# Computed band gaps across crystals of space group R3m

This table collects 16 crystals of space group R3m. Their band gaps were calculated with the unnamed plane-wave code at the HSEsol level. Before these calculations, the crystal structures had been relaxed with PBE. The mean atomic mass column needs no calculation of its own, since the formula fixes it.

| crystal | band gap (eV) | mean atomic mass (u) |
|---|---|---|
| ErTlTeSe | 0.000 | 144.55 |
| SnPb4Te2Se3 | 0.781 | 143.96 |
| InAuSb2 | 0.000 | 138.83 |
| HgZnTe2 | 0.575 | 130.29 |
| In2SbP | 0.000 | 95.59 |
| GaSb3As4 | 0.506 | 91.84 |
| Ga2SbP | 0.000 | 73.05 |
| Al3Ga2Sb2As3 | 0.515 | 68.87 |
| Al2B2Sb3As | 0.000 | 64.47 |
| Al3GaInAs5 | 1.035 | 64.01 |
| Al2SbP | 0.966 | 51.67 |
| Al4GaAs4P | 1.877 | 50.83 |
| Si3Sn | 0.645 | 50.74 |
| YSc3AlN5 | 1.010 | 32.08 |
| YSc2Al2N5 | 1.292 | 30.28 |
| Si7SnC8 | 1.118 | 25.71 |

On the whole, mean atomic mass and band gap move in opposite directions here: a higher mean atomic mass usually comes with a smaller band gap. An example that goes the other way: the mean atomic mass of SnPb4Te2Se3 (143.96 u) is higher than that of Al2B2Sb3As (64.47 u), and still SnPb4Te2Se3 has a larger band gap, 0.781 eV compared with 0.000 eV.

For Al2SbP and Al4GaAs4P the mean atomic mass is almost the same (51.67 u versus 50.83 u), yet the band gap of Al2SbP is 0.966 eV and that of Al4GaAs4P is 1.877 eV. Of the crystals in the table, 7 contain antimony. Their mean band gap is 0.284 eV, while the rest average 0.926 eV.